# Comparing tin-doped crystals by distance to the site's neighbours and change in volume per atom

The table below lists the distance to the site's neighbours and change in volume per atom of 6 tin-doped crystals, all calculated with optB88-vdW in CP2K 2026.2.

```
crystal     crystal structure                      defect  mean distance to neighbours (Å)  change in volume (%)
GeSb2Se4                  R3m  Sn-doped, cell of 28 atoms                            3.005                -0.464
BaMg2Ge2               I4/mmm  Sn-doped, cell of 25 atoms                            2.924                 1.419
InSe                      R3m  Sn-doped, cell of 28 atoms                            2.824                 0.454
LiGa2CuSe4                I-4  Sn-doped, cell of 32 atoms                            2.749                 2.746
SiGe2                    C2/m  Sn-doped, cell of 24 atoms                            2.593                 2.102
Si5Ge                    C2/m  Sn-doped, cell of 24 atoms                            2.548                 2.108
```

Looking down the column, Sn-doped GeSb2Se4 has the largest distance to the site's neighbours in the table (3.005 Å), while Sn-doped Si5Ge has the smallest (2.548 Å). Next, compare change in volume per atom and distance to the site's neighbours. In this table, a larger change in volume per atom usually goes along with a smaller distance to the site's neighbours.

Looking closely, Sn-doped BaMg2Ge2 and Sn-doped InSe do not fit the pattern. The change in volume per atom is 1.419 % for Sn-doped BaMg2Ge2 and 0.454 % for Sn-doped InSe, while the distance to the site's neighbours is 2.924 Å for Sn-doped BaMg2Ge2 and 2.824 Å for Sn-doped InSe, so the distance to the site's neighbours of Sn-doped BaMg2Ge2 is larger. If we average separately, the 3 crystals that contain selenium reach a mean distance to the site's neighbours of 2.859 Å, and the rest reach 2.688 Å.